# Bulk modulus and maximum zone-centre phonon frequency without LO shift of crystals that contain platinum

We calculated the bulk modulus and maximum zone-centre phonon frequency without LO shift of 10 crystals that contain platinum with r2SCAN, using GPAW, and collected the results in the table below.

| crystal | bulk modulus (GPa) | max. phonon at Γ, no LO shift (cm⁻¹) |
|---|---|---|
| HfPtSi (half-Heusler) | 172 | 259.83 |
| Cu3Pt2 (P-3m1) | 160 | 249.07 |
| PtS (P4_2/mmc) | 144 | 474.75 |
| Al2Pt (antifluorite) | 140 | 294.96 |
| Ga2Pt (antifluorite) | 135 | 169.32 |
| NaPt2 (cubic Laves) | 131 | 238.21 |
| YPtBi (half-Heusler) | 97 | 161.96 |
| LiCdPtSn (F-43m) | 96 | 298.74 |
| LiMgPtSn (F-43m) | 96 | 343.63 |
| Rb2PtI6 (Fm-3m) | 12 | 179.13 |

In this set, the maximum zone-centre phonon frequency without LO shift and the bulk modulus seem to vary independently of each other. Of all entries, PtS has the highest maximum zone-centre phonon frequency without LO shift (474.75 cm⁻¹) and YPtBi the lowest maximum zone-centre phonon frequency without LO shift (161.96 cm⁻¹).